For 13 crystals that contain beryllium I computed the band gap and formation energy with PBE+D3(BJ) in VASP, and the results are collected in the table below. The band gaps from PBE+D3(BJ) are generally smaller than what is measured.

\begin{tabular}{lrrr}
\hline
crystal & structure & band gap (eV) & formation energy (eV/atom) \\
\hline
BePbN2 & P-6m2 & 0.000 & 1.238 \\
BeSiTeC & R3m & 0.000 & 0.599 \\
Be2BiBr & P3m1 & 0.000 & 0.259 \\
Be2SbI & P3m1 & 0.251 & 0.111 \\
BeSbSe3 & R-3 & 0.000 & -0.073 \\
ZnBe2CdTe2Se2 & Cm & 1.368 & -0.442 \\
Li2Be2CS & P4mm & 1.519 & -0.512 \\
BeI2 & Ibam & 3.766 & -0.797 \\
BeCuCl4 & P-4m2 & 0.000 & -0.957 \\
BeSO4 & F-43m & 6.140 & -1.806 \\
TiBeBi2O6 & P4mm & 1.693 & -2.018 \\
Be3CdO4 & I-42m & 3.029 & -2.134 \\
BeO & wurtzite & 7.676 & -2.792 \\
\hline
\end{tabular}

As a rough rule in this table, the formation energy is lower for crystals whose band gap is larger, although not every pair follows it. The trend breaks for Be2SbI relative to BeCuCl4, where a larger band gap (0.251 eV rather than 0.000 eV) comes with a formation energy that is higher, namely 0.111 eV/atom rather than -0.957 eV/atom. The 4 crystals that contain oxygen have a mean band gap of 4.635 eV, against 0.767 eV for the rest.